## Table of crystals that contain tantalum with their computed density and mean nearest-neighbour distance

What you see in the table are the density and mean nearest-neighbour distance of 8 crystals that contain tantalum, calculated with PBEsol using GPAW 26.7.0. The column with the mean atomic mass needs no calculation at all. You can read it off the formula.

```
crystal	structure	density (g/cm³)	mean nearest-neighbour distance (Å)	mean atomic mass (u)
Lu2MgTa	Heusler	10.4	3.07	138.80
TaAg3	P4/mmm	12.2	2.77	126.14
Ta8N5	P4/mmm	15.6	2.16	116.74
TaNbMoP3	Amm2	8.5	2.49	77.12
TaWO4	Cmmm	10.5	1.99	71.46
HfTi2TaSi4	Pm	7.8	2.50	70.94
TaSi3Ge4	P-43m	5.1	2.44	69.47
Mg2ScTa	Pmm2	5.7	2.90	68.63
```

As a rough pattern, crystals with a higher density also tend to have a higher mean atomic mass, though not every pair follows it. Ta8N5 and Lu2MgTa go against the trend. Ta8N5 has the higher density of the two (15.6 g/cm³ versus 10.4 g/cm³), but its mean atomic mass of 116.74 u is lower than the 138.80 u we get for Lu2MgTa. The volume per atom of Lu2MgTa is 22.24 Å³, against 12.40 Å³ for Ta8N5. That is why Lu2MgTa is less dense even though its atoms are heavier, since density is mean atomic mass divided by volume per atom. Lu2MgTa and TaWO4 have nearly the same density, 10.4 g/cm³ and 10.5 g/cm³, but their mean atomic mass differs clearly: 138.80 u against 71.46 u. Of all the crystals here, Ta8N5 has the highest density, at 15.6 g/cm³, and TaSi3Ge4 has the lowest, at 5.1 g/cm³.